### Table of longitudinal speed of sound, Debye temperature and volume per atom for crystals that contain niobium

For 12 crystals that contain niobium, the longitudinal speed of sound, Debye temperature and volume per atom were calculated with PET-OMat-S using UPET 0.3.1. The values are given below.

```
crystal             structure  longitudinal speed of sound (km/s)  elastic Debye temperature (K)  volume per atom (Å³)
NbVN2                    Pmm2                               9.304                          854.8                   9.9
TiNbCr2O8                Cmmm                               8.303                          667.1                  10.9
TiNbMn2O8                Cmmm                               7.979                          652.5                  11.0
ZrTiNb2Si8               C222                               7.756                          634.0                  15.1
TiNbRu2O8                Cmmm                               7.469                          563.1                  11.2
BaNbO3       cubic perovskite                               6.493                          492.7                  14.3
Nb3CoNi4Si4                Pm                               6.529                          484.3                  13.1
Nb2AlN               P6_3/mmc                               6.612                          476.1                  14.3
TaNbP2                     Cm                               6.310                          470.5                  16.1
Hf2Nb3N5                 R-3m                               6.228                          458.4                  11.3
TaNbV2O8                 C222                               6.659                          455.1                  12.9
Nb5S4                    I4/m                               6.211                          447.4                  17.5
```

The highest Debye temperature in the table is found for NbVN2 (854.8 K), and the lowest Debye temperature for Nb5S4 (447.4 K). Where a crystal has a higher longitudinal speed of sound than another, its Debye temperature is in most cases higher as well. An exception is found for TaNbV2O8 and BaNbO3: TaNbV2O8 has the higher longitudinal speed of sound of the two (6.659 km/s against 6.493 km/s), yet its Debye temperature is lower (455.1 K against 492.7 K). When only the 4 crystals that contain titanium are considered, the mean Debye temperature is 629.2 K. The rest average 517.4 K.